### Computed maximum gap near the Fermi level and maximum atomic spin moment across point defects in crystals that contain nitrogen

This table gathers calculated values of maximum gap near the Fermi level and maximum atomic spin moment for 18 point defects in crystals that contain nitrogen. The calculations used LDA and were run in SIESTA. Before the calculations, the structures were relaxed using PBE.

| crystal | crystal structure | defect | max. gap near the Fermi level (eV) | max. spin moment of an atom (μB) |
|---|---|---|---|---|
| Si2GeN4 | Cc | Si vacancy (site 1 of 2), cell of 27 atoms | 2.278 | 0.639 |
| ScAlN2 | P3m1 | Sc vacancy, cell of 35 atoms | 2.327 | 0.572 |
| Si2PbN4 | I-42d | Al-doped, cell of 28 atoms | 1.029 | 0.071 |
| Si3Ge3N8 | Pm | Si vacancy (site 1 of 3), cell of 27 atoms | 2.381 | 0.422 |
| GaAlN2 | Cm | Ga interstitial, cell of 49 atoms | 1.263 | 0.301 |
| Al2GaN3 | Cm | Ga vacancy (site 2 of 2), cell of 23 atoms | 2.204 | 0.629 |
| Si2GeSn3N8 | Pm | Si vacancy (site 1 of 2), cell of 27 atoms | 0.450 | 0.450 |
| ZnSnN2 | R3m | Zn-on-Sn antisite, cell of 28 atoms | 0.229 | 0.000 |
| SiGe3N4O2 | P1 | C-doped, cell of 30 atoms | 1.926 | 0.616 |
| ScN | rock salt | Sc vacancy, cell of 31 atoms | 0.274 | 0.099 |
| Al3Ga2InN6 | P1 | Ga vacancy (site 2 of 2), cell of 35 atoms | 1.772 | 0.650 |
| Si3N4 | I-43d | In-doped, cell of 28 atoms | 3.526 | 0.107 |
| AlGa2N3 | P3m1 | N interstitial, cell of 37 atoms | 1.123 | 0.493 |
| AlN | zinc blende | N interstitial, cell of 55 atoms | 1.081 | 0.595 |
| GeSn2N4 | Pm | C-doped, cell of 28 atoms | 0.248 | 0.747 |
| BN | wurtzite | B vacancy, +1.5% biaxial strain in the (0001) plane, cell of 47 atoms | 4.553 | 0.559 |
| AlGaB4N6 | P3m1 | Ge-doped, cell of 48 atoms | 1.844 | 0.351 |
| Ge3N4 | P31c | Ge vacancy (site 2 of 2), cell of 27 atoms | 1.288 | 0.799 |

Here the maximum atomic spin moment and the maximum gap near the Fermi level appear largely unrelated. At the two ends of the maximum atomic spin moment range sit the Ge vacancy in Ge3N4, with 0.799 μB, and the Zn-on-Sn antisite in ZnSnN2, with 0.000 μB. On average, the maximum atomic spin moment is 0.612 μB for the 6 crystals that contain germanium and 0.369 μB for the others.